Table of formation energies for crystals of three elements

Formation energies, calculated with PBE in Quantum ESPRESSO 7.5, for 10 crystals of three elements. Values are below. Mean atomic mass was taken from the chemical formula. No calculation involved.

| crystal | formation energy (eV/atom) | mean atomic mass (u) |
|---|---|---|
| Ti2TaRu3 (P4/mmm) | −0.6138 | 96.6 |
| VMoN2 (P6_3/mmc) | −0.8200 | 43.7 |
| ReMoO6 (P2_1/m) | −1.7834 | 47.3 |
| NaSb3O9 (P6/mmm) | −1.0384 | 40.9 |
| CoNiGe (P3m1) | −0.1574 | 63.4 |
| TiGeSe4 (Cmmm) | −0.4512 | 72.7 |
| AgSe3N (R3c) | 0.4320 | 71.8 |
| AuSi2Pb2 (Aea2) | 0.1190 | 133.5 |
| Hg5SeS4 (R3m) | −0.1398 | 121.0 |
| KCdCl3 (cubic perovskite) | −1.4456 | 51.6 |

- Formation energy runs from −1.7834 eV/atom for ReMoO6 up to 0.4320 eV/atom for AgSe3N.
- Most crystals here follow one pattern. The higher the mean atomic mass, the higher the formation energy. A few break it.
- Not all pairs follow. For Ti2TaRu3, mean atomic mass is 96.6 u and formation energy is −0.6138 eV/atom. For CoNiGe, mean atomic mass is 63.4 u and formation energy is −0.1574 eV/atom. So the higher mean atomic mass comes with the lower formation energy here.